This table lists the density and mean nearest-neighbour distance of 13 crystals of space group P-4m2 that contain germanium, as calculated with LAK in VASP 6.6.1. No calculation is involved in the mean atomic mass, which is taken from the formula.

```
crystal     density (g/cm³)  mean atomic mass (u)  mean nearest-neighbour distance (Å)
NiPd2PtGe2             10.9                101.98                                2.480
GePbC2                  8.1                 75.96                                2.113
GeSnC2                  6.2                 53.84                                2.077
HfSiGe2                 5.6                 87.96                                2.525
Ge3C                    5.3                 57.48                                2.207
SiGeSn2                 4.8                 84.53                                2.665
SiGe2Sn                 4.7                 73.01                                2.528
GeSiC2                  4.6                 31.18                                1.927
SiGe2C                  4.6                 46.34                                2.173
Si2GeSn                 4.1                 61.88                                2.506
Si7Ge8Sn                4.0                 56.02                                2.454
Si2GeC                  3.8                 35.20                                2.129
Si3Ge                   3.1                 39.22                                2.387
```

With 2.665 Å, SiGeSn2 has the largest mean nearest-neighbour distance listed, while GeSiC2 has the smallest at 1.927 Å. Where the mean atomic mass is higher, the mean nearest-neighbour distance tends to be larger too. Against the tendency, GePbC2 has a higher mean atomic mass than Si7Ge8Sn (75.96 u against 56.02 u) and still a mean nearest-neighbour distance that is smaller, 2.113 Å against 2.454 Å.